Crystals of two elements: volume per atom, formation energy and band gap

Listed below are the volume per atom, formation energy and band gap of 9 crystals of two elements. The numbers come from calculations with r2SCAN+D3(BJ) as the method and the unnamed code as the code. Unlike the other columns, the mean atomic mass needs no calculation. It is fixed by the chemical formula.

| crystal | structure | volume per atom (Å³) | formation energy (eV/atom) | band gap (eV) | mean atomic mass (u) |
|---|---|---|---|---|---|
| IrBr3 | C2/m | 26.375 | −0.5986 | 1.76 | 108.0 |
| VSi2 | P6_422 | 12.262 | −0.5305 | 0.00 | 35.7 |
| CuSn4 | Ccce | 23.430 | 0.1057 | 0.00 | 107.7 |
| TaTe2 | Pnma | 26.584 | −0.4014 | 0.00 | 145.4 |
| CdF2 | fluorite | 12.925 | −2.5023 | 3.83 | 50.1 |
| Te5Se | C2 | 33.113 | −0.0024 | 0.46 | 119.5 |
| TaSe5 | Cmcm | 24.713 | −0.4315 | 0.00 | 96.0 |
| Se2C | Pnma | 29.223 | 0.6610 | 2.26 | 56.7 |
| TaS2 | P6_3/mmc | 19.549 | −1.2817 | 0.00 | 81.7 |

The volume per atom and the formation energy move mostly in the same direction: a larger volume per atom usually goes with a higher formation energy. Compare IrBr3 with CuSn4: although IrBr3 has the larger volume per atom, 26.375 Å³ as opposed to 23.430 Å³, its formation energy (−0.5986 eV/atom) is lower than that of CuSn4 (0.1057 eV/atom). The tendency is broken by TaS2 and VSi2 as well. Here the larger volume per atom belongs to TaS2, 19.549 Å³ as opposed to 12.262 Å³, whereas the formation energy is lower for TaS2 (−1.2817 eV/atom) than for VSi2 (−0.5305 eV/atom). A mean formation energy of 0.0757 eV/atom is found for the 3 crystals that contain selenium, compared with −0.8681 eV/atom for all others. In the formation energy column, the top value is found for Se2C and the bottom value for CdF2, 0.6610 eV/atom and −2.5023 eV/atom respectively.